# Outward shift of the neighbours and defect formation energy of point defects in crystals that contain arsenic

With the unnamed code, the outward shift of the neighbours and defect formation energy were computed at the r2SCAN+rVV10 level for 9 point defects in crystals that contain arsenic, which are collected in the following table.

```
crystal,crystal structure,defect,mean outward shift of neighbours (Å),defect formation energy (eV)
Al4In3As7,R3m,"As vacancy (site 4 of 7), cell of 41 atoms",-0.2,4.0
Pd3Pb2As,R-3m,"As vacancy, cell of 23 atoms",0.0,1.9
Ga3In4AsP6,Cm,"P-on-In antisite (site 3 of 4), cell of 28 atoms",-0.1,2.6
NaFeAs,P4/nmm,"Na vacancy, cell of 23 atoms",0.0,1.0
Nb2AsC,P6_3/mmc,"Nb vacancy, cell of 31 atoms",0.0,3.4
Al2In3As5,R3m,"Al vacancy (site 2 of 2), cell of 39 atoms",-0.5,3.9
LiAsSe2,C2/m,"Se-on-As antisite, cell of 32 atoms",0.1,0.8
SrCu4As2,R-3m,"Sr vacancy, cell of 27 atoms",0.0,3.2
AlIn2As2P,Imm2,"As-on-Al antisite, cell of 30 atoms",0.1,2.5
```

For most crystals in the table, a higher defect formation energy is accompanied by a smaller outward shift of the neighbours. One deviation is found for the Nb vacancy in Nb2AsC and the P-on-In antisite in Ga3In4AsP6. The defect formation energy is 3.4 eV for the Nb vacancy in Nb2AsC and 2.6 eV for the P-on-In antisite in Ga3In4AsP6, while the outward shift of the neighbours is 0.0 Å and -0.1 Å, so the outward shift of the neighbours of the Nb vacancy in Nb2AsC is larger despite its higher defect formation energy. Another exception is given by the As-on-Al antisite in AlIn2As2P and the Na vacancy in NaFeAs. Although the defect formation energy of the As-on-Al antisite in AlIn2As2P is higher than that of the Na vacancy in NaFeAs (2.5 eV against 1.0 eV), the outward shift of the neighbours of the As-on-Al antisite in AlIn2As2P is larger (0.1 Å against 0.0 Å). A mean defect formation energy of 3.5 eV is obtained for the 3 crystals that contain aluminium, compared with 2.1 eV for the others. At the upper end of the range of defect formation energy lies the As vacancy in Al4In3As7 with 4.0 eV. At the lower end lies the Se-on-As antisite in LiAsSe2 with 0.8 eV. Defects are modelled as neutral. The atoms added or removed are exchanged with the pure elements in the energies given.